# Computed ionisation energy, surface energy and band gap for films that contain oxygen

For 11 films that contain oxygen, we calculated the ionisation energy, surface energy and band gap with PBEsol, using GPAW 26.7.0, and the results are collected in the table below.

\begin{tabular}{lrrrrr}
\hline
crystal & crystal structure & film & ionisation energy (eV) & surface energy (J/m²) & band gap (eV) \\
\hline
LuPO4(110) & I4\_1/amd & 7.2 Å & 7.5 & 0.993 & 4.574 \\
GeTe2O6(010) & P2\_1/c & 13.7 Å & 6.8 & 0.822 & 2.510 \\
SrCuO2(001) & Cmcm & 7.8 Å & 4.0 & 0.861 & 0.597 \\
YNbO4(001) & P2\_1 & 5.3 Å & 3.6 & 1.803 & 2.371 \\
LaBiO4(001) & C2/c & 8.3 Å & 5.8 & 0.965 & 0.745 \\
Ba2LaSbO6(010) & C2/m & 12.1 Å & 4.9 & 1.234 & 2.193 \\
YCuSO(11-20) & R3m & 5.7 Å & 3.9 & 0.964 & 1.452 \\
TaBO4(100) & I4\_1/amd & 9.3 Å & 7.3 & 1.355 & 2.958 \\
MgZn2O3(100) & Cmc2\_1 & 9.7 Å & 6.4 & 1.093 & 1.892 \\
HfTiO4(001) & P2/c & 5.0 Å & 6.1 & 1.187 & 2.846 \\
SiO2(001) & P4\_12\_12 & 15.8 Å & 8.1 & 2.026 & 3.842 \\
\hline
\end{tabular}

The highest ionisation energy in the table belongs to SiO2(001) (8.1 eV), and the lowest belongs to YNbO4(001) (3.6 eV). In general, the ionisation energy is higher where the band gap is larger, although the trend is not strict. An exception is YNbO4(001): its band gap is larger than that of LaBiO4(001) (2.371 eV against 0.745 eV), yet its ionisation energy is lower (3.6 eV against 5.8 eV).